Here we report calculated band gap, transverse speed of sound, Poisson's ratio and bulk modulus for 7 crystals of space group Fm-3m. All values come from PBE calculations run in Quantum ESPRESSO 7.5.

```
crystal    band gap (eV)  transverse speed of sound (km/s)  Poisson's ratio  bulk modulus (GPa)
NbVIr6             0.000                             3.393            0.227                 319
K2ReBr6            1.050                             1.131            0.293                  11
Sr2CaMoO6          2.064                             2.596            0.374                 116
Na2NbSbO6          2.523                             4.669            0.245                 169
Cs2SrPbF6          4.890                             1.919            0.300                  39
Cs2NaBiF6          5.061                             1.749            0.279                  29
RbKMg2F6           6.933                             3.477            0.236                  66
```

Broadly, where the bulk modulus is higher, the transverse speed of sound is higher too. The trend does not hold for NbVIr6 and Na2NbSbO6. Although the bulk modulus of NbVIr6 is higher (319 GPa versus 169 GPa), its transverse speed of sound (3.393 km/s) is lower than that of Na2NbSbO6 (4.669 km/s).